### Table of density of states near the Fermi level and mean nearest-neighbour distance for films with (110) faces that contain silver

Using the unnamed code with PBE, the density of states near the Fermi level and mean nearest-neighbour distance were calculated for 12 films with (110) faces that contain silver. The table shows the results.

```
crystal             crystal structure                     film  DOS within 0.2 eV of the Fermi level (states/eV per atom)  mean nearest-neighbour distance (Å)
NiCuAgSn(110)                   F-43m                    8.9 Å                                                      0.462                                 2.63
Co2CuAg(110)                     P4mm                    3.8 Å                                                      0.931                                 2.43
Ag5Te2Se3(110)                      –  10 Å, Te at the surface                                                      0.872                                 2.60
Mg2ZnAg(110)                  Heusler                    9.4 Å                                                      0.371                                 2.87
Al3Ag(110)                       P2/c                   14.3 Å                                                      0.330                                 2.77
Ni2Cu2Ag2AuSn(110)                  –   9 Å, Au at the surface                                                      0.482                                 2.60
Ag5Se3Br2(110)                      –  10 Å, Br at the surface                                                      0.767                                 2.56
ScAg2(110)                     I4/mmm                    7.6 Å                                                      0.821                                 2.89
Ni2Cu2Ag2SnSb(110)                  –   9 Å, Sb at the surface                                                      0.431                                 2.61
AgSe(110)                 zinc blende                   10.5 Å                                                      0.928                                 2.54
Ag5Se3S2(110)                       –   10 Å, S at the surface                                                      0.968                                 2.46
ZnAgPt2(110)                   P4/mmm                    8.1 Å                                                      0.470                                 2.66
```

On the whole, the mean nearest-neighbour distance is smaller where the density of states near the Fermi level is higher. ScAg2(110) goes against this tendency. Its density of states near the Fermi level is higher than that of Ni2Cu2Ag2SnSb(110) (0.821 states/eV per atom against 0.431 states/eV per atom), yet its mean nearest-neighbour distance, 2.89 Å, is larger than the 2.61 Å of Ni2Cu2Ag2SnSb(110). Ag5Se3S2(110) has the highest density of states near the Fermi level in the table, 0.968 states/eV per atom, and Al3Ag(110) the lowest, 0.330 states/eV per atom.